This exercise uses calculated data for 9 films that contain potassium. The table gives surface energy and mean nearest-neighbour distance, obtained with PBEsol in GPAW.

| crystal | crystal structure | film | surface energy (J/m²) | mean nearest-neighbour distance (Å) |
|---|---|---|---|---|
| KAg2SbTe4(100) | I-42m | 11.0 Å | 0.2 | 2.81 |
| KInS2(110) | I-42d | 5.1 Å | 0.2 | 2.62 |
| KNaTe(001) | Pnma | 9.2 Å | 0.3 | 3.14 |
| KZnBi(100) | P4/nmm | 7.1 Å | 0.3 | 2.99 |
| KNaLi2Te2(110) | Pmma | 7.0 Å | 0.4 | 2.86 |
| KZnP(11-20) | P6_3/mmc | 6.1 Å | 0.6 | 2.55 |
| KCrS2(11-20) | R-3m | 7.2 Å | 0.6 | 2.50 |
| KFe2As2(101) | I4/mmm | 7.1 Å | 1.0 | 2.50 |
| KCo2SbAs(100) | I4mm | 5.7 Å | 1.1 | 2.50 |

There is a general trend between the surface energy and the mean nearest-neighbour distance. It is not strict, but a higher surface energy mostly means a smaller mean nearest-neighbour distance. KNaTe(001) and KAg2SbTe4(100) run against this tendency. Although KNaTe(001) has the higher surface energy (0.3 J/m², compared with 0.2 J/m² for KAg2SbTe4(100)), its mean nearest-neighbour distance of 3.14 Å is larger than the 2.81 Å of KAg2SbTe4(100).